### Results for crystals of two elements: density and mean nearest-neighbour distance

This section reports density and mean nearest-neighbour distance of 10 crystals of two elements, computed with EAM in LAMMPS 22 Jul 2025. Mean atomic masses in the table are derived from the formulae, not from the calculations.

\begin{tabular}{lrrrr}
\hline
crystal & structure & density (g/cm³) & mean atomic mass (u) & mean nearest-neighbour distance (Å) \\
\hline
AgAu5 & C2/m & 17.908 & 182 & 2.863 \\
Au5Mo & P-3m1 & 17.308 & 180 & 2.771 \\
Ta5W & P2/m & 17.134 & 181 & 2.795 \\
AgPt & P4/nmm & 15.961 & 151 & 2.730 \\
Cu2Pt & cubic Laves & 14.569 & 107 & 2.486 \\
Ni3Pt & Cu3Au type & 13.457 & 93 & 2.530 \\
ZrPd5 & F-43m & 10.427 & 104 & 2.746 \\
NiCu4 & C2/m & 8.863 & 63 & 2.533 \\
Co5Cu3 & Pmm2 & 8.842 & 61 & 2.496 \\
AlFe3 & Fm-3m & 6.441 & 49 & 2.535 \\
\hline
\end{tabular}

The density ranges from 6.441 g/cm³ for AlFe3 to 17.908 g/cm³ for AgAu5. In general, the density is higher where the mean atomic mass is higher. The relation is a tendency, not a rule. The tendency does not hold for Ta5W compared with Au5Mo. With a higher mean atomic mass (181 u, against 180 u for Au5Mo), Ta5W has a lower density, 17.134 g/cm³ against 17.308 g/cm³.